# Band gaps in crystals that contain zinc

I calculated the band gaps of 10 crystals that contain zinc with PBE+D3(BJ), using CP2K, and the table lists the results. Before these calculations I relaxed the crystal structures with a different method, PBEsol. I did not calculate the mean atomic mass: it follows from the formula alone.

\begin{tabular}{lrrr}
\hline
crystal & structure & mean atomic mass (u) & band gap (eV) \\
\hline
ZnAlGaO4 & R3m & 32.3 & 1.923 \\
Mg2Zn3Te5 & Imm2 & 88.3 & 1.488 \\
MgZnSnO4 & Imma & 38.9 & 1.469 \\
MgZnTe2 & P3m1 & 86.2 & 1.338 \\
ZnCdTe2 & P3m1 & 108.2 & 0.819 \\
ZnAg3 & Imm2 & 97.2 & 0.000 \\
Zn3Hg3Te4Se2 & P3m1 & 122.2 & 0.000 \\
Li2Zn2PN & R3m & 31.6 & 0.000 \\
SrZn2Ag & P4/mmm & 81.6 & 0.000 \\
Zn3Ag & Imm2 & 76.0 & 0.000 \\
\hline
\end{tabular}

Knowing the mean atomic mass of a crystal in this table tells little about its band gap. I compared the 3 crystals that contain magnesium with the remainder. Their mean band gap is 1.432 eV, that of the others 0.392 eV.